The following table summarises calculated maximum shift of a host atom and outward shift of the neighbours for 13 point defects in crystals that contain cobalt, obtained with PBEsol in VASP 6.6.1.

| crystal | crystal structure | defect | max. shift of a host atom (Å) | mean outward shift of neighbours (Å) |
|---|---|---|---|---|
| CoRh2O4 | spinel | Rh vacancy, cell of 27 atoms | 0.204 | 0.17 |
| TiCo2Sn | Heusler | Sn-on-Co antisite, cell of 32 atoms | 0.159 | 0.14 |
| CoSi2 | R-3m | Si-on-Co antisite, −2.25% biaxial strain in the (111) plane, cell of 24 atoms | 0.144 | 0.14 |
| Co3Si2 | P-6m2 | Si vacancy (8-fold site), cell of 29 atoms | 0.242 | 0.02 |
| CoSi | P2_13 | Si-on-Co antisite, cell of 32 atoms | 0.143 | 0.02 |
| CoPt3O6 | Cmmm | Pt vacancy (4-fold site), cell of 29 atoms | 0.310 | 0.01 |
| CoNi3Si8 | Pmmm | Si vacancy (next to 2 Co, 2 Ni and 6 Si), cell of 23 atoms | 0.046 | -0.01 |
| Co2NiSi6 | P-3m1 | Co-on-Ni antisite, cell of 36 atoms | 0.031 | -0.03 |
| AlFeCo2 | Heusler | Fe-on-Al antisite, cell of 32 atoms | 0.034 | -0.03 |
| Ti3Al4Co | P3m1 | Co-on-Ti antisite (site 2 of 3), cell of 32 atoms | 0.146 | -0.06 |
| TiCoSb | R3m | Co-on-Sb antisite, −2% biaxial strain in the (111) plane, cell of 24 atoms | 0.134 | -0.09 |
| CaCo2As2 | I4/mmm | Co vacancy, cell of 24 atoms | 0.153 | -0.15 |
| CoAgO2 | R-3m | Co-on-Ag antisite, cell of 28 atoms | 0.233 | -0.23 |

Comparing the outward shift of the neighbours with the maximum shift of a host atom across the table reveals no clear trend. Averaged over the 3 crystals that contain oxygen, the maximum shift of a host atom is 0.249 Å, compared with 0.123 Å for the others.